Below you'll find densities of states near the Fermi level for 10 crystals of space group Pmm2. These are calculated values. I used SIESTA 5.4.2 with LDA. I didn't relax the structures with the method used here. They had been relaxed with PBEsol beforehand. The mean atomic mass isn't a calculated result. It follows from the formula.

```
crystal	DOS within 0.2 eV of the Fermi level (states/eV per atom)	mean atomic mass (u)
NiW	0.900	121
Zr3Zn2Ag3	0.565	91
MnCoB4	0.266	26
MgAlB2C2	0.189	16
MgInB2C2	0.178	31
Ta3Nb3Sn2	1.184	132
Zr3Cd2Ag3	0.653	103
Zr3Ag3Hg2	0.613	125
ZrNbGe2O6	0.220	43
Zr3Ag3Au2	0.592	124
```

Crystals with a higher mean atomic mass mostly have a higher density of states near the Fermi level as well. It's a tendency, not a rule. Zr3Ag3Hg2 and NiW go against this. Zr3Ag3Hg2 has the higher mean atomic mass of the two (125 u against 121 u), but its density of states near the Fermi level is lower: 0.613 states/eV per atom against 0.900 states/eV per atom.